# On the density of states near the Fermi level, maximum atomic spin moment and degree of spin polarisation near the Fermi level of crystals that contain zinc

For 8 crystals that contain zinc we list here the density of states near the Fermi level, maximum atomic spin moment and degree of spin polarisation near the Fermi level, which were obtained from calculations with PBE, carried out in FLEUR. All structures had first been relaxed with PBEsol, and the present calculations were carried out on these relaxed structures. Unlike the other columns, the mean atomic mass requires no calculation of this kind, since it is fixed by the formula alone.

```
crystal            DOS within 0.2 eV of the Fermi level (states/eV per atom)  max. spin moment of an atom (μB)  mean atomic mass (u)  degree of spin polarisation (%)
CeZnSbO (P4/nmm)                                                         1.4                               0.9                  85.8                               97
ErZn (CsCl type)                                                         8.0                               2.4                 116.3                               92
TbZn2Ge (Heusler)                                                        2.4                               5.8                  90.6                               80
ZnNiAuRh (F-43m)                                                         1.0                               0.5                 106.0                               62
Mn3Zn2Ag (Cmmm)                                                          0.9                               3.3                  67.2                               60
Mn4Zn5Ni (Cmmm)                                                          0.6                               2.7                  60.5                               57
Mn3Zn4Fe (P4/mmm)                                                        0.6                               2.8                  60.3                               34
ZnCo (P6/mmm)                                                            0.7                               1.3                  62.2                               33
```

Of the crystals listed, CeZnSbO has the highest degree of spin polarisation near the Fermi level, 97 %, and ZnCo the lowest, at 33 %. Comparing the density of states near the Fermi level with the degree of spin polarisation near the Fermi level, one finds that the two mostly rise together, a higher density of states near the Fermi level going with a higher degree of spin polarisation near the Fermi level in most of the table. A departure from this tendency is seen for ZnCo and Mn4Zn5Ni. Of the two, ZnCo has the higher density of states near the Fermi level, 0.7 states/eV per atom compared with 0.6 states/eV per atom, whereas its degree of spin polarisation near the Fermi level, 33 %, is lower than the 57 % of Mn4Zn5Ni.